**Band gaps for crystals of space group R3m**

We calculated the band gaps for 14 crystals of space group R3m with PBE0 in VASP 6.6.1, and the results are listed below. A different method, PBE+D3(BJ), was used earlier to relax the crystal structures. Unlike the other columns, the mean atomic mass is not calculated from the crystal structure but from the formula alone.

| crystal | mean atomic mass (u) | band gap (eV) |
|---|---|---|
| Mg2SbBr | 62.57 | 0.969 |
| BiSb3Te5Se | 129.12 | 0.737 |
| MoS2 | 53.36 | 2.015 |
| Bi4Te3S3 | 131.49 | 1.159 |
| In2TeSe | 109.05 | 1.201 |
| NaYI2F2 | 67.28 | 2.208 |
| GePbAsP | 96.43 | 1.535 |
| Mg2PBr | 39.87 | 1.860 |
| WS2 | 82.65 | 2.145 |
| Bi3SbSe6 | 122.25 | 0.836 |
| ScSbTeSe2 | 90.45 | 1.259 |
| LiHO | 7.98 | 7.506 |
| InBiTeSe2 | 121.87 | 1.278 |
| Mg2AsBr | 50.86 | 1.494 |

As a general tendency, the mean atomic mass is lower where the band gap is larger. Here is one case that does not fit: the band gap is 1.535 eV for GePbAsP and 0.969 eV for Mg2SbBr, while the mean atomic mass is 96.43 u for GePbAsP and 62.57 u for Mg2SbBr, so GePbAsP has the higher mean atomic mass of the two. The band gap runs from 0.737 eV for BiSb3Te5Se up to 7.506 eV for LiHO. In the series Mg2PBr 1.860 eV, Mg2AsBr 1.494 eV, Mg2SbBr 0.969 eV, one element moves down its group step by step, and the band gap decreases with each step.